Calculated lattice parameter a and elastic constant C44 across crystals of space group Pm-3m that contain carbon

We computed lattice parameter a and elastic constant C44 with PET-OMat-S in UPET for 14 crystals of space group Pm-3m that contain carbon, and the table gives the results.

| crystal | a (Å) | C44 (GPa) |
|---|---|---|
| GaCd3C | 4.674 | 9.8 |
| Ca3SeC | 4.950 | 35.0 |
| HfCo3C | 3.829 | 44.1 |
| Ni3AgC | 3.823 | 47.7 |
| InFe3C | 3.851 | 82.1 |
| Mn4C | 3.777 | 85.5 |
| Fe3GeC | 3.723 | 89.8 |
| GaFe3C | 3.739 | 93.6 |
| Cr4C3N | 4.088 | 97.9 |
| AlFe3C | 3.735 | 107.7 |
| Zr4CN3 | 4.624 | 127.5 |
| ScRu3C | 4.078 | 127.7 |
| Ta3NbC4 | 4.485 | 136.1 |
| Zr3VC4 | 4.594 | 149.3 |

Knowing the lattice parameter a of a crystal here tells you little about its elastic constant C44. At one end of the lattice parameter a range we find Ca3SeC with 4.950 Å, and at the other end Fe3GeC with 3.723 Å. Among the crystals that contain iron, 4 in number, the mean lattice parameter a is 3.762 Å. For the other crystals it is 4.292 Å.